### The distance to the site's neighbours and change in volume per atom of germanium-doped crystals from calculation

All values in the table were calculated with rigid-ion Morse in LAMMPS and give the distance to the site's neighbours and change in volume per atom of 14 germanium-doped crystals.

| crystal | crystal structure | defect | mean distance to neighbours (Å) | change in volume (%) |
|---|---|---|---|---|
| BaSnO3 | cubic perovskite | Ge-doped, cell of 40 atoms | 1.96 | -1.87 |
| SnO2 | P4_2/mnm | Ge-doped, cell of 24 atoms | 1.94 | -2.78 |
| MnSnO3 | R3c | Ge-doped, cell of 40 atoms | 1.93 | -1.86 |
| SrSnO3 | Imma | Ge-doped, cell of 30 atoms | 1.93 | -2.63 |
| Sr4SnO6 | R-3c | Ge-doped, cell of 44 atoms | 1.92 | -1.36 |
| SrTiO3 | cubic perovskite | Ge-doped, cell of 40 atoms | 1.92 | -0.90 |
| SnSiO4 | P-42_1m | Ge-doped, cell of 24 atoms | 1.91 | -2.91 |
| ZnSnO3 | R-3 | Ge-doped, cell of 40 atoms | 1.91 | -1.52 |
| Zn2SiSnO6 | P2_1/c | Ge-doped, cell of 40 atoms | 1.89 | 1.01 |
| MgZnSnO4 | Imma | Ge-doped, cell of 28 atoms | 1.73 | -2.48 |
| Ni2SiO4 | spinel | Ge-doped, cell of 28 atoms | 1.72 | 1.84 |
| ZrSiO4 | I4_1/a | Ge-doped, cell of 48 atoms | 1.72 | 0.83 |
| CaLi2SiO4 | I-42m | Ge-doped, cell of 32 atoms | 1.70 | 1.53 |
| Ba3SiO5 | I4/mcm | Ge-doped, cell of 72 atoms | 1.69 | 0.49 |

The crystals with a larger distance to the site's neighbours mostly have a smaller change in volume per atom. Against this tendency, Ge-doped SrTiO3 has a larger distance to the site's neighbours than Ge-doped MgZnSnO4 (1.92 Å and 1.73 Å) and still a larger change in volume per atom (-0.90 % and -2.48 %).